## Band gap and effective hole mass of crystals of space group I-4m2

For 9 crystals of space group I-4m2, LDA calculations in GPAW yield the band gap and effective hole mass shown in the table. We relax all structures with PBE before these calculations. The calculations do not produce the mean atomic mass. The formula determines it.

| crystal | band gap (eV) | hole mass (mₑ) | mean atomic mass (u) |
|---|---|---|---|
| ZnCd2Se2S | 0.499 | 0.15 | 80.03 |
| Al2GaSbAs2 | 0.581 | 0.11 | 65.88 |
| BeCd2Se2S | 0.946 | 0.25 | 70.64 |
| MgCd2Se2S | 1.009 | 0.27 | 73.19 |
| Al2GaAs2P | 1.171 | 0.19 | 50.75 |
| HfSi2GeO8 | 1.172 | 2.00 | 36.27 |
| Mg3Te2S | 1.843 | 0.44 | 60.03 |
| HfSi2SnO8 | 2.485 | 2.29 | 40.11 |
| Hf2SiSnO8 | 3.231 | 3.46 | 52.65 |

A larger effective hole mass usually goes with a larger band gap in this set. One exception is ZnCd2Se2S compared with Al2GaSbAs2. Its effective hole mass is larger (0.15 mₑ against 0.11 mₑ), while its band gap is smaller (0.499 eV against 0.581 eV). The 3 crystals that contain oxygen have a mean effective hole mass of 2.58 mₑ, the others 0.24 mₑ.